# Crystals of four elements: band gap and effective electron mass

The table lists band gap and effective electron mass for 12 crystals of four elements, calculated with MS2 in GPAW. Prior to these calculations, all structures were relaxed with PBE.

<table>
<tr><th>crystal</th><th>structure</th><th>band gap (eV)</th><th>electron mass (mₑ)</th></tr>
<tr><td>AlGaAg2Te4</td><td>I-4</td><td>0.9</td><td>0.095</td></tr>
<tr><td>KLi4Ag3S4</td><td>P-43m</td><td>1.2</td><td>0.219</td></tr>
<tr><td>MgZnCdSe3</td><td>P3m1</td><td>1.4</td><td>0.139</td></tr>
<tr><td>BaSrTeO</td><td>P4/mmm</td><td>1.5</td><td>0.331</td></tr>
<tr><td>MgCdSn2O6</td><td>R3</td><td>1.8</td><td>0.223</td></tr>
<tr><td>MgZnCdS3</td><td>P3m1</td><td>2.1</td><td>0.206</td></tr>
<tr><td>HfTi2SnO8</td><td>Imm2</td><td>2.2</td><td>0.789</td></tr>
<tr><td>Li2TaNbO6</td><td>P4/m</td><td>2.3</td><td>0.469</td></tr>
<tr><td>Mg3Zn2CdS6</td><td>P3m1</td><td>2.3</td><td>0.218</td></tr>
<tr><td>Ba2TiSnO6</td><td>Amm2</td><td>2.3</td><td>0.425</td></tr>
<tr><td>KLiTe2H2</td><td>Pm</td><td>2.8</td><td>0.701</td></tr>
<tr><td>ZrHfGe2O8</td><td>I-4m2</td><td>4.5</td><td>0.477</td></tr>
</table>

Crystals with a larger effective electron mass mostly have a larger band gap as well. Compare BaSrTeO (effective electron mass 0.331 mₑ, band gap 1.5 eV) with Mg3Zn2CdS6 (effective electron mass 0.218 mₑ, band gap 2.3 eV). Here the crystal with the larger effective electron mass has the smaller band gap. The effective electron mass is almost equal for Li2TaNbO6 (0.469 mₑ) and ZrHfGe2O8 (0.477 mₑ). The band gap, however, differs clearly: 2.3 eV against 4.5 eV.